### Data set: formation energy and mean nearest-neighbour distance of crystals that contain niobium

We calculate the formation energy and mean nearest-neighbour distance of 14 crystals that contain niobium with PBEsol, running the unnamed code, and collect the results in this table. The formula alone fixes the mean atomic mass, so this column is not a calculated result.

```
crystal,structure,mean atomic mass (u),formation energy (eV/atom),mean nearest-neighbour distance (Å)
TaNb2In,P2/m,120,0.2201,2.767
NbPd,P4/nmm,100,-0.2912,2.689
Ti2NbVGe8,C222,68,-0.4281,2.589
LaNbSe4,I4_1/a,91,-1.0622,2.516
LiNbSe3,R3c,67,-0.7640,2.476
HfTiTa2Nb2C6,P3m1,71,-0.7842,2.213
ZrNbC,R3m,65,-0.5718,2.205
BaSrZrNbO6,F-43m,51,-3.1322,2.197
Hf2TiNbN2,Amm2,88,-1.2920,2.121
Ta2NbN3,P-62c,83,-1.3366,2.073
Ba3Nb2O8,R-3m,56,-2.9585,2.021
TaNbW2O8,Pm,64,-2.2686,1.983
Ca3Nb2O8,C2/m,33,-2.9291,1.940
Ti3NbO8,Cm,30,-2.9862,1.872
```

TaNb2In has the largest mean nearest-neighbour distance in the table, at 2.767 Å, and Ti3NbO8 has the smallest, at 1.872 Å. Crystals with a larger mean nearest-neighbour distance mostly have a higher formation energy as well. BaSrZrNbO6 breaks the pattern relative to TaNbW2O8. Its mean nearest-neighbour distance is larger (2.197 Å against 1.983 Å), while its formation energy is lower (-3.1322 eV/atom against -2.2686 eV/atom). One more exception comes from LaNbSe4 and ZrNbC. Although LaNbSe4 has the larger mean nearest-neighbour distance, 2.516 Å compared with 2.205 Å, its formation energy of -1.0622 eV/atom is lower than the -0.5718 eV/atom of ZrNbC. With mean nearest-neighbour distances of 2.205 Å and 2.197 Å, ZrNbC and BaSrZrNbO6 are almost alike in this respect. Their formation energies, -0.5718 eV/atom and -3.1322 eV/atom, are not.